We calculate the formation energy, volume per atom and maximum atomic spin moment of 8 crystals that contain gallium with PBE+U, using VASP, and collect the values in the table below.

```json
[
  {"crystal": "GaInCo3O6 (Cm)", "formation energy (eV/atom)": -1.68, "volume per atom (Å³)": 12.19, "max. spin moment of an atom (μB)": 2.7},
  {"crystal": "BaGaCoF7 (C2)", "formation energy (eV/atom)": -3.17, "volume per atom (Å³)": 13.70, "max. spin moment of an atom (μB)": 2.8},
  {"crystal": "MnGa7Bi4O18 (P2)", "formation energy (eV/atom)": -2.05, "volume per atom (Å³)": 13.68, "max. spin moment of an atom (μB)": 3.9},
  {"crystal": "Ga2Co2Sb2O9 (Pbam)", "formation energy (eV/atom)": -1.76, "volume per atom (Å³)": 12.40, "max. spin moment of an atom (μB)": 0.0},
  {"crystal": "Eu3Ga6Co7Ni2 (Amm2)", "formation energy (eV/atom)": -0.22, "volume per atom (Å³)": 15.77, "max. spin moment of an atom (μB)": 6.7},
  {"crystal": "Ca2MnGaF9 (P2_1)", "formation energy (eV/atom)": -3.50, "volume per atom (Å³)": 13.88, "max. spin moment of an atom (μB)": 4.7},
  {"crystal": "RbMnGaF6 (Imma)", "formation energy (eV/atom)": -3.03, "volume per atom (Å³)": 16.57, "max. spin moment of an atom (μB)": 4.7},
  {"crystal": "GdAl3GaCo (Pmma)", "formation energy (eV/atom)": -0.51, "volume per atom (Å³)": 17.22, "max. spin moment of an atom (μB)": 6.9}
]
```

Crystals with a larger maximum atomic spin moment tend to have a larger volume per atom as well, though the relation is not strict. Compared with Ga2Co2Sb2O9, GaInCo3O6 has a larger maximum atomic spin moment, 2.7 μB against 0.0 μB, but a volume per atom that is smaller, 12.19 Å³ against 12.40 Å³.